Given below are effective electron mass, formation energy and band gap of 12 crystals that contain barium, as calculated with PBE using CP2K.

| crystal | structure | electron mass (mₑ) | formation energy (eV/atom) | band gap (eV) |
|---|---|---|---|---|
| Ba2SbI | P3m1 | 0.76 | −1.4242 | 1.538 |
| Ba3Nb2CdO9 | P-3m1 | 1.04 | −2.6745 | 2.994 |
| Ba2SrZr3O9 | P-3m1 | 0.48 | −3.2828 | 3.124 |
| Ba3ZrTi2O9 | Amm2 | 0.81 | −3.1410 | 2.258 |
| BaNa2Sr3Li2H12 | P-4m2 | 0.40 | −0.4063 | 1.634 |
| BaCdF4 | P4/mmm | 0.50 | −2.9596 | 3.717 |
| BaSr2Hf3O9 | P-3m1 | 0.47 | −3.4279 | 3.671 |
| Ba2Zr3PbO9 | P4/mmm | 0.55 | −3.0125 | 3.228 |
| BaZr2TiPb2O9 | P3m1 | 0.98 | −2.6717 | 2.604 |
| BaCaTi2O6 | I4mm | 0.75 | −3.0914 | 2.080 |
| Ba3Zr2SnO9 | P-3m1 | 0.75 | −2.9027 | 3.818 |
| BaSn2PbO6 | P4_2/mcm | 0.47 | −1.6675 | 1.087 |

The formation energy and the effective electron mass appear unrelated here.